### Calculated electron affinity and mean nearest-neighbour distance for films with (010) faces

The table lists the electron affinity and mean nearest-neighbour distance of 17 films with (010) faces, calculated with PBE in VASP 6.6.1.

```
crystal,crystal structure,film,electron affinity (eV),mean nearest-neighbour distance (Å)
GaIn3Sb4(010),Cm,9.3 Å,3.913,2.7778
Ga2InSb3(010),Imm2,20.2 Å,4.219,2.7138
Sb4Te3S3(010),C2/m,6.1 Å,4.567,2.6082
ZnCd3Te2Se2(010),Cm,6.6 Å,3.949,2.6078
LiSbSe2(010),Cm,8.6 Å,4.517,2.5874
Ga3InAs4(010),Cm,10.4 Å,4.103,2.4952
Al4SbAsP2(010),Cm,4.1 Å,3.695,2.3695
HfO2(010),Pca2_1,15.2 Å,3.479,2.0648
ZnCdO2(010),Pmc2_1,18.2 Å,5.152,2.0410
Sr2ZnWO6(010),P2_1/c,11.4 Å,3.550,2.0150
HfSnO4(010),P2_1/m,3.5 Å,4.977,1.9954
Ta2O5(010),Pmmn,19.7 Å,4.529,1.9262
Sc2TiSiO7(010),Cm,13.2 Å,2.564,1.7879
NbVO5(010),Cm,7.5 Å,5.021,1.7388
MgBe3O4(010),Cm,7.1 Å,1.909,1.6361
AlB2N3(010),Cm,4.0 Å,4.182,1.5481
AlAuC2N4(010),C2/m,7.9 Å,3.344,1.4193
```

ZnCdO2(010) has the largest electron affinity in the table, 5.152 eV, and MgBe3O4(010) has the smallest electron affinity, 1.909 eV. Sorting the rows by electron affinity leaves the mean nearest-neighbour distance without any recognisable pattern.